## Calculated shear modulus and mean nearest-neighbour distance of crystals with the half-Heusler structure

For 13 crystals with the half-Heusler structure, the shear modulus and mean nearest-neighbour distance were calculated with r2SCAN using the unnamed code, and the results are collected below.

| crystal | shear modulus (GPa) | mean nearest-neighbour distance (Å) |
|---|---|---|
| VCoSi | 118 | 2.33 |
| TiNiGe | 94 | 2.43 |
| TaNiSi | 82 | 2.44 |
| LiZnP | 57 | 2.47 |
| TiPdSi | 64 | 2.53 |
| AlCuAg | 9 | 2.54 |
| LiZnAs | 47 | 2.56 |
| TiPtGe | 67 | 2.58 |
| MnPtSb | 35 | 2.69 |
| YNiBi | 55 | 2.79 |
| LuPtBi | 46 | 2.87 |
| YPdBi | 42 | 2.90 |
| LaPtBi | 35 | 3.00 |

Values of mean nearest-neighbour distance range from 2.33 Å for VCoSi to 3.00 Å for LaPtBi. In most cases, the higher the shear modulus, the smaller the mean nearest-neighbour distance. Compared with AlCuAg, YNiBi has a higher shear modulus (55 GPa versus 9 GPa) and yet a larger mean nearest-neighbour distance (2.79 Å versus 2.54 Å).